A look at lattice parameter a, transverse speed of sound and effective electron mass across crystals of space group P3m1 that contain sulfur

So what's in the table: 6 crystals of space group P3m1 that contain sulfur, with lattice parameter a, transverse speed of sound and effective electron mass for each, worked out using r2SCAN in VASP.

| crystal | a (Å) | transverse speed of sound (km/s) | electron mass (mₑ) |
|---|---|---|---|
| MgSnPbS3 | 3.9914 | 2.48 | 0.309 |
| Ge3TeSeS | 3.9649 | 2.07 | 0.263 |
| Mg2SeS | 4.1165 | 2.66 | 0.252 |
| AlAgS2 | 3.5124 | 2.77 | 0.224 |
| Pb3TeSeS | 4.4039 | 1.90 | 0.157 |
| Cd2SeS | 4.2529 | 1.75 | 0.121 |

The highest transverse speed of sound in the table belongs to AlAgS2, at 2.77 km/s, and the lowest to Cd2SeS, at 1.75 km/s. Crystals with a higher transverse speed of sound mostly have a smaller lattice parameter a. It doesn't hold for Mg2SeS compared with Ge3TeSeS. Its transverse speed of sound is higher (2.66 km/s against 2.07 km/s), yet its lattice parameter a, at 4.1165 Å, is larger than that of Ge3TeSeS, at 3.9649 Å.

The calculations say nothing about whether each of these crystals can be made, and some of them exist only on paper.